We calculated the Young's modulus, elastic constant C33 and mean nearest-neighbour distance of 10 crystals that contain cobalt. The calculations used PET-OMat-S and were run in UPET.

```json
[
  {"crystal": "Ta3Co7W3 (R3m)", "Young's modulus (GPa)": 281.9, "C33 (GPa)": 439.53, "mean nearest-neighbour distance (Å)": 2.509},
  {"crystal": "HfCo6SiGe5 (P6mm)", "Young's modulus (GPa)": 247.1, "C33 (GPa)": 431.13, "mean nearest-neighbour distance (Å)": 2.441},
  {"crystal": "Co2Ni3Pd (P3m1)", "Young's modulus (GPa)": 231.1, "C33 (GPa)": 347.54, "mean nearest-neighbour distance (Å)": 2.476},
  {"crystal": "MnCoNiPt (P4/mmm)", "Young's modulus (GPa)": 228.7, "C33 (GPa)": 213.03, "mean nearest-neighbour distance (Å)": 2.537},
  {"crystal": "MnFeCo2 (P4/mmm)", "Young's modulus (GPa)": 227.5, "C33 (GPa)": 238.03, "mean nearest-neighbour distance (Å)": 2.478},
  {"crystal": "Fe7CoNi5Pt (P4mm)", "Young's modulus (GPa)": 221.1, "C33 (GPa)": 214.96, "mean nearest-neighbour distance (Å)": 2.497},
  {"crystal": "Fe2CoNi (R-3m)", "Young's modulus (GPa)": 131.0, "C33 (GPa)": 331.62, "mean nearest-neighbour distance (Å)": 2.510},
  {"crystal": "ZnCo (NiAs type)", "Young's modulus (GPa)": 130.0, "C33 (GPa)": 232.13, "mean nearest-neighbour distance (Å)": 2.571},
  {"crystal": "MgCoO2 (P4/mmm)", "Young's modulus (GPa)": 103.5, "C33 (GPa)": 238.32, "mean nearest-neighbour distance (Å)": 1.988},
  {"crystal": "CaFeCoBi2 (I-4m2)", "Young's modulus (GPa)": 46.5, "C33 (GPa)": 71.76, "mean nearest-neighbour distance (Å)": 2.827}
]
```

- The elastic constant C33 ranges from 71.76 GPa for CaFeCoBi2 to 439.53 GPa for Ta3Co7W3.
- The elastic constant C33 and the Young's modulus tend to rise together. A higher elastic constant C33 usually comes with a higher Young's modulus.
- MgCoO2 and MnCoNiPt go against this. MgCoO2 has a higher elastic constant C33 (238.32 GPa against 213.03 GPa), yet its Young's modulus is lower (103.5 GPa against 228.7 GPa).
- A similar elastic constant C33 does not mean a similar Young's modulus. MnFeCo2 has 238.03 GPa and MgCoO2 has 238.32 GPa, but their Young's moduli are 227.5 GPa and 103.5 GPa.